### Table of outward shift of the neighbours and maximum shift of a host atom for germanium vacancies in crystals that contain nitrogen

The table below lists 9 germanium vacancies in crystals that contain nitrogen with their outward shift of the neighbours and maximum shift of a host atom, all calculated with MACE-MPA-0+D3(BJ) in MACE 0.3.16.

```
crystal    crystal structure                                                                  defect  mean outward shift of neighbours (Å)  max. shift of a host atom (Å)
SiGeN2O                   Cm                                            Ge vacancy, cell of 29 atoms                                -0.036                          0.203
SiGe5N8                   Pm                              Ge vacancy (site 3 of 5), cell of 27 atoms                                -0.085                          0.229
Si2GeN4                   Pm                              Ge vacancy (site 1 of 2), cell of 41 atoms                                -0.023                          0.153
SiGe4SnN8                R3m                              Ge vacancy (4-fold site), cell of 27 atoms                                 0.082                          0.220
Ge3Sn3N8                R-3m                              Ge vacancy (6-fold site), cell of 27 atoms                                 0.166                          0.167
Si3Ge3N8                 P-6                                            Ge vacancy, cell of 41 atoms                                -0.032                          0.180
Ge2SiN4                  R3m                              Ge vacancy (6-fold site), cell of 27 atoms                                 0.091                          0.157
ZnGeN2                   R3m  Ge vacancy, −0.8% biaxial strain in the (0001) plane, cell of 27 atoms                                 0.312                          0.417
Ge3N4                  I-43d                                            Ge vacancy, cell of 27 atoms                                 0.098                          0.388
```

In this table the maximum shift of a host atom and the outward shift of the neighbours show no clear relation.